### Vanadium-doped crystals: calculated gap between filled and empty levels and change in volume per atom

The table lists the gap between filled and empty levels and change in volume per atom of 13 vanadium-doped crystals, as calculated with r2SCAN+rVV10 in the unnamed code.

```
crystal   crystal structure                                                             defect  gap between filled and empty levels (eV)  change in volume (%)
HfSiO4             I4_1/amd                                          V-doped, cell of 48 atoms                                       0.4                   1.3
ZrSiO4             I4_1/amd                                          V-doped, cell of 48 atoms                                       0.4                   1.3
Cu2SiS3                  Cc                                          V-doped, cell of 36 atoms                                       0.1                   0.7
PbTiO3                 P4mm                                          V-doped, cell of 40 atoms                                       1.1                   0.2
WSi2                 P6_222                                          V-doped, cell of 27 atoms                                       0.0                  -0.7
W4Te3Se5                 Pm                                          V-doped, cell of 24 atoms                                       0.0                  -0.7
W2TeSe3                Imm2                                          V-doped, cell of 24 atoms                                       0.0                  -0.7
ScNbO4                 P2/c                                          V-doped, cell of 48 atoms                                       3.0                  -1.1
MoS2               P6_3/mmc                                          V-doped, cell of 24 atoms                                       0.0                  -1.2
W2SeS3                 P3m1  V-doped, +1% biaxial strain in the (0001) plane, cell of 24 atoms                                       0.0                  -1.5
Ta2O5                  Cmmm                                          V-doped, cell of 28 atoms                                       2.0                  -1.6
SrTiO3               I4/mcm                                          V-doped, cell of 40 atoms                                       0.2                  -1.7
InGaZnO4                R3m                                          V-doped, cell of 28 atoms                                       0.5                  -1.9
```

Across these crystals, the change in volume per atom gives no clear indication of the gap between filled and empty levels. The mean change in volume per atom is 0.7 % for the 4 crystals that contain silicon and -1.1 % for all others.